Change in volume per atom and distance to the site's neighbours for a set of point defects in crystals that contain iridium

For 18 point defects in crystals that contain iridium I calculated the change in volume per atom and distance to the site's neighbours with SevenNet-0, running the calculations in SevenNet. The table lists the results.

```
crystal      crystal structure                                                              defect  change in volume (%)  mean distance to neighbours (Å)
Al8Cu3Ir                  C222                                                            3.12% Zn                  0.06                            2.985
BaIr2B2                 I4/mmm                                          Cl-doped, cell of 25 atoms                  2.34                            2.941
Ti3Ir                    Pm-3n                                          Pt-doped, cell of 32 atoms                  0.13                            2.820
Ir5Sn7                    I4mm                                          Pt-doped, cell of 36 atoms                  0.24                            2.814
IrRu                      R-3m                                          Pt-doped, cell of 32 atoms                  0.72                            2.772
Ir3W                  P6_3/mmc                                          Mo-doped, cell of 24 atoms                 -0.04                            2.759
Ir5Ru3                    Amm2                                                            8.33% Cu                 -0.34                            2.727
Ir                         fcc                                                             3.7% Co                 -0.78                            2.719
Ni5Pt2IrSi4               P3m1                                                            6.67% Ag                  2.28                            2.712
PtIrSi2                 P2_1/m                                          As-doped, cell of 32 atoms                  1.00                            2.647
LaIrGe3                   I4mm                                                            6.67% Ga                  0.04                            2.637
Al4Co3Ir                P4/mmm                                                            8.33% Mn                  0.39                            2.508
TaIrO4                  Pmn2_1                                                              25% Sb                  2.42                            2.252
IrRu3O8                    R-3                                           F-doped, cell of 24 atoms                  1.26                            2.117
IrWO4                     Cmmm                                          Sc-doped, cell of 24 atoms                  0.72                            2.116
IrO2                  P4_2/mnm                                          Pd-doped, cell of 24 atoms                  0.31                            2.040
Ir3WO8                     R-3                                                             12.5% N                  0.46                            1.935
IrRuO4                    Cmmm  N-doped, −1.5% biaxial strain in the (100) plane, cell of 24 atoms                  0.23                            1.915
```

In this table Al8Cu3Ir with 3.12% Zn reaches the largest distance to the site's neighbours, 2.985 Å, while N-doped IrRuO4 has the smallest distance to the site's neighbours, 1.915 Å. I could not find a clear link between the distance to the site's neighbours and the change in volume per atom in these data. Averaged over the 6 crystals that contain oxygen, the distance to the site's neighbours is 2.062 Å. For the rest it is 2.753 Å. The distance to the site's neighbours hardly differs between Ir5Ru3 with 8.33% Cu and Ni5Pt2IrSi4 with 6.67% Ag, at 2.727 Å and 2.712 Å, yet the change in volume per atom is -0.34 % for Ir5Ru3 with 8.33% Cu and 2.28 % for Ni5Pt2IrSi4 with 6.67% Ag.